For 6 lead-doped crystals that contain fluorine, we calculated the gap between filled and empty levels and maximum atomic spin moment with PBEsol, using GPAW, and collect the results here.

```
crystal   crystal structure                             defect  gap between filled and empty levels (eV)  max. spin moment of an atom (μB)
KCr2TlF6              Fm-3m         Pb-doped, cell of 40 atoms                                       0.0                               3.5
TlGeF3                    –  Pb-doped, sheet, cell of 20 atoms                                       0.6                               0.2
NaHF2                  R-3m         Pb-doped, cell of 32 atoms                                       0.5                               0.2
AlF3                   Cmcm         Pb-doped, cell of 24 atoms                                       0.1                               0.3
TlPF6                  R-3m         Pb-doped, cell of 32 atoms                                       0.1                               0.3
VOF                    R-3m         Pb-doped, cell of 24 atoms                                       0.0                               1.8
```

Crystals with a larger maximum atomic spin moment tend to have a smaller gap between filled and empty levels.